Calculated minimum direct gap and lattice parameter c of crystals of space group R3 that contain oxygen

The following 8 crystals of space group R3 that contain oxygen were calculated with PBE+D3, using CP2K. For each crystal the table shows the minimum direct gap and lattice parameter c.

| crystal | minimum direct gap (eV) | c (Å) |
|---|---|---|
| In2CdGeO6 | 0.977 | 14.47 |
| ZnCdSn2O6 | 1.061 | 14.59 |
| In2GeSnO6 | 1.544 | 15.17 |
| MgZnSn2O6 | 1.776 | 14.25 |
| AlGa3O6 | 3.197 | 13.44 |
| Ba3Mg2CdB3O9F3 | 3.635 | 12.83 |
| Ba3CaMg2B3O9F3 | 4.096 | 12.69 |
| Ba3Mg2ZnB3O9F3 | 4.113 | 12.73 |

The lattice parameter c and the minimum direct gap tend to move in opposite directions here: a larger lattice parameter c usually comes with a smaller minimum direct gap. The trend does not hold for In2GeSnO6 and In2CdGeO6. The lattice parameter c is 15.17 Å for In2GeSnO6 and 14.47 Å for In2CdGeO6, while the minimum direct gap is 1.544 eV and 0.977 eV respectively, so the minimum direct gap of In2GeSnO6 is larger. In2GeSnO6 has the largest lattice parameter c in the table (15.17 Å), and Ba3CaMg2B3O9F3 the smallest (12.69 Å).